Calculated values of longitudinal speed of sound, minimum optical phonon frequency and Young's modulus follow for 7 crystals that contain tin. Method: GFN1-xTB. Program: tblite.

```
crystal    structure  longitudinal speed of sound (km/s)  min. optical phonon at Γ (cm⁻¹)  Young's modulus (GPa)
Si5SnC6         P3m1                               9.617                            80.09                  309.1
Si4SnC5          R3m                               9.343                            87.52                  303.0
Si5SnN8        F-43m                               8.988                           169.42                  325.0
Si5Sn           P2/m                               6.495                            42.36                   98.6
Si5Sn3          C2/c                               5.377                            36.77                   80.2
Si3Ge3SnC        R3m                               5.348                            46.25                   73.0
SiGe4Sn5          Cm                               4.207                            16.86                   62.0
```

Sorting by minimum optical phonon frequency roughly sorts by Young's modulus too. A higher minimum optical phonon frequency mostly means a higher Young's modulus. Si4SnC5 and Si5SnC6 go against this. Si4SnC5 has the higher minimum optical phonon frequency (87.52 cm⁻¹ against 80.09 cm⁻¹), yet its Young's modulus is lower: 303.0 GPa against 309.1 GPa. The minimum optical phonon frequency ranges from 16.86 cm⁻¹ for SiGe4Sn5 to 169.42 cm⁻¹ for Si5SnN8.